Values of formation energy and Debye temperature for crystals that contain cadmium

Listed are 13 crystals that contain cadmium with their formation energy and Debye temperature, each calculated with PET-MAD-S 1.6 in UPET.

```
crystal,structure,formation energy (eV/atom),elastic Debye temperature (K)
CdCu2SiTe4,Aem2,-0.17,191.88
Al4Cd2Se5S3,Cm,-1.01,311.68
Cd6SeS5,P3m1,-0.81,197.96
CdPb3S4,Pm-3m,-0.66,230.84
Zn5CdTe5S,P3m1,-0.60,218.60
SrCdSi,P-6m2,-0.41,282.82
Hf3CdN4,Pm-3m,-1.36,493.35
Zn2Cd2TeSe2S,Pmm2,-0.75,223.83
Al2CdSnSb4,Cm,-0.16,216.90
CsCdIF2,Pmmm,-2.17,185.13
Cd4Te3Se,P-43m,-0.62,160.86
Rb2CdI3Cl,Immm,-1.54,121.49
CdSnN2,R3m,0.25,327.84
```

The formation energy ranges from −2.17 eV/atom for CsCdIF2 to 0.25 eV/atom for CdSnN2. No evident pattern links the formation energy to the Debye temperature among these crystals.

Such calculations leave open whether each crystal here can actually be made, and a few are known only on paper.